For 7 crystals of space group P3m1 that contain tellurium I calculated the band gaps with LDA, using Elk. The results are in the table. I did not relax the structures with the method used for these numbers. They were relaxed with PBE first. Unlike the other columns, the mean atomic mass follows directly from the formula.

```
crystal   mean atomic mass (u)  band gap (eV)
CuSbTeSe                    98           0.00
HgZnTe2                    130           0.00
MgCdTe2                     98           1.01
LiSbTeSe                    84           0.68
MgZnTe2                     86           1.02
AuSbTeSe                   131           0.00
ZnCdTe2                    108           0.39
```

Sorting by mean atomic mass roughly reverses the order by band gap, since higher mean atomic masses tend to come with smaller band gaps. One pair that does not fit is ZnCdTe2 (mean atomic mass 108 u, band gap 0.39 eV) and CuSbTeSe (mean atomic mass 98 u, band gap 0.00 eV). The mean atomic mass of ZnCdTe2 is higher, and still its band gap is larger.